Calculated minimum direct gap and lattice parameter a for crystals of space group P4/mmm

Calculations with PBE+U in VASP gave the minimum direct gap and lattice parameter a of the 6 crystals of space group P4/mmm listed here. The mean atomic mass required no calculation. It was determined from the formula of each crystal.

| crystal | minimum direct gap (eV) | a (Å) | mean atomic mass (u) |
|---|---|---|---|
| LuBi2ClO4 | 1.601 | 3.8720 | 86.55 |
| YBi2ClO4 | 1.660 | 3.8945 | 75.79 |
| HfTiPb2O6 | 2.251 | 4.0847 | 73.68 |
| BaHf2SnO6 | 3.180 | 4.1698 | 70.90 |
| NaLaHf2O6 | 3.707 | 4.0827 | 61.49 |
| BaTi2SnO6 | 2.125 | 4.0250 | 44.78 |

NaLaHf2O6 had the largest minimum direct gap in the table (3.707 eV), and LuBi2ClO4 had the smallest minimum direct gap (1.601 eV). A larger minimum direct gap generally went together with a larger lattice parameter a. One exception was NaLaHf2O6: its minimum direct gap was larger than that of HfTiPb2O6 (3.707 eV against 2.251 eV), yet its lattice parameter a was smaller (4.0827 Å against 4.0847 Å). Averaged over the 3 crystals that contain hafnium, the minimum direct gap was 3.046 eV. For the remaining crystals the mean was 1.795 eV.